Effective electron mass, effective hole mass and minimum direct gap of crystals of four elements

The table below lists the effective electron mass, effective hole mass and minimum direct gap of 10 crystals of four elements, as calculated with r2SCAN in GPAW. The structures used here are those obtained from a previous relaxation with rev-vdW-DF2.

| crystal | electron mass (mₑ) | hole mass (mₑ) | minimum direct gap (eV) |
|---|---|---|---|
| ScGe2SbTe5 (P3m1) | 0.19 | 0.1 | 0.35 |
| Ge2BiSbSe5 (P3m1) | 0.17 | 0.1 | 0.38 |
| GeSnTeSe (Pmc2_1) | 0.18 | 0.3 | 0.69 |
| Ge8Te2Se5S (Pm) | 0.25 | 0.4 | 0.82 |
| CuBiNF (P3m1) | 0.76 | 2.3 | 0.83 |
| Sn4Te2SeS (Pm) | 0.21 | 0.2 | 0.90 |
| AuBiNF (P3m1) | 0.44 | 1.4 | 0.99 |
| SnPbSeS (Pm) | 0.22 | 0.3 | 1.18 |
| WMoSe2S2 (P-6m2) | 0.44 | 0.8 | 1.21 |
| AlB3PN3 (Imm2) | 0.53 | 0.6 | 2.55 |

Of the crystals listed, AlB3PN3 has the largest minimum direct gap, at 2.55 eV, and ScGe2SbTe5 the smallest minimum direct gap, at 0.35 eV. As a rule, though with some exceptions, the crystals with a larger effective electron mass are also those with a larger minimum direct gap. One departure concerns CuBiNF and SnPbSeS. With an effective electron mass of 0.76 mₑ, CuBiNF exceeds SnPbSeS (0.22 mₑ), while its minimum direct gap, at 0.83 eV, is smaller than that of SnPbSeS, at 1.18 eV.